The following 11 crystals that contain zirconium were calculated with LAK. The program was VASP. The table shows their density and mean nearest-neighbour distance. Unlike the other columns, the mean atomic mass requires no calculation. The formula determines it.

```
crystal     structure  mean atomic mass (u)  density (g/cm³)  mean nearest-neighbour distance (Å)
ZrHf4PC4          R3m                    88             10.6                               2.3447
Zr2Ge2SnC       I-4m2                    76              5.1                               2.4474
Zr6FeS2         P-62m                    74              6.5                               2.7330
ZrTiPb2O6      P4/mmm                    65              7.8                               2.1692
Cs2ZrCl6        Fm-3m                    63              3.4                               2.7555
ZrHfO4         P2_1/c                    56              7.2                               2.0949
CaLi2ZrAs4       P4mm                    56              4.7                               2.7037
Zr2RuN3         P-3m1                    54              7.8                               2.2444
Zr2HfTiO8        C2/m                    45              6.0                               2.0325
Sr2ZrTiO6       Fm-3m                    41              5.1                               2.1622
ZrTiSi2O8       P-4m2                    27              2.0                               1.6614
```

At the top of the range lies Cs2ZrCl6, with a mean nearest-neighbour distance of 2.7555 Å. At the bottom lies ZrTiSi2O8, with 1.6614 Å. The mean atomic mass and the mean nearest-neighbour distance tend to rise together. Where the mean atomic mass is higher, the mean nearest-neighbour distance is mostly larger too. Not every pair follows this. ZrHf4PC4 has a mean atomic mass of 88 u, and Cs2ZrCl6 one of 63 u. The mean nearest-neighbour distance of ZrHf4PC4 is smaller, however, at 2.3447 Å compared with 2.7555 Å. Another exception appears when ZrTiPb2O6 is compared with CaLi2ZrAs4. ZrTiPb2O6 has a higher mean atomic mass (65 u against 56 u). Its mean nearest-neighbour distance is still smaller (2.1692 Å against 2.7037 Å).